Net spin moment per atom and band gap on the k-point mesh of crystals of four elements

The values of net spin moment per atom and band gap on the k-point mesh shown here for 13 crystals of four elements were obtained from calculations with r2SCAN, run in VASP. Before these calculations, all structures were relaxed with PBE+U. Zero stands for any gap under 0.1 eV. The mean atomic mass in the table comes from the formula of each crystal rather than from the calculations.

| crystal | structure | net moment per atom (μB) | gap on the k-point mesh (eV) | mean atomic mass (u) |
|---|---|---|---|---|
| KSrVO4 | P2_12_12_1 | 0.00 | 3.93 | 35 |
| KCrGe3O8 | P-1 | 0.23 | 2.28 | 34 |
| LiMnAlO4 | Pnma | 0.43 | 2.27 | 22 |
| K2CoTe2O6 | C2/m | 0.00 | 1.83 | 44 |
| BaCo2B2O6 | I4/mcm | 0.00 | 1.32 | 34 |
| SrCa2Co2O5 | Immm | 0.00 | 0.97 | 37 |
| CsRbCr2F10 | P2_1 | 0.29 | 0.70 | 37 |
| CrCo3Bi4O12 | R3 | 0.12 | 0.00 | 63 |
| MnFe6Ge2O9 | I4/mmm | 0.21 | 0.00 | 38 |
| K2NaCo2F7 | Fmmm | 0.00 | 0.00 | 29 |
| CaLaNi2O5 | P4/mmm | 0.00 | 0.00 | 42 |
| ZnCr3InO8 | P6_3mc | 0.54 | 0.00 | 36 |
| K3Li2VF9 | Amm2 | 0.07 | 0.00 | 24 |

Among the 4 crystals that contain chromium, the net spin moment per atom averages 0.29 μB. For the remaining crystals, the average is 0.08 μB. In this table, mean atomic mass and net spin moment per atom show no clear relation to each other.